# Net spin moment per atom, lattice parameter a and density in crystals with the spinel structure that contain oxygen

Calculations with LDA in VASP 6.6.1 give the net spin moment per atom, lattice parameter a and density of the 9 crystals with the spinel structure that contain oxygen shown in the table.

```
crystal,net moment per atom (μB),a (Å),density (g/cm³)
Al2CoO4,0.000,8.010,4.57
Mg2VO4,0.143,8.241,3.88
CdCu2O4,0.237,8.487,6.59
CdNi2O4,0.247,8.359,6.68
CoRh2O4,0.430,8.350,7.50
MgMn2O4,0.571,8.088,4.98
V2InO4,0.591,8.585,5.89
GeFe2O4,1.143,8.289,5.79
Fe2SiO4,1.143,8.082,5.13
```

Here net spin moment per atom gives no clear indication of density.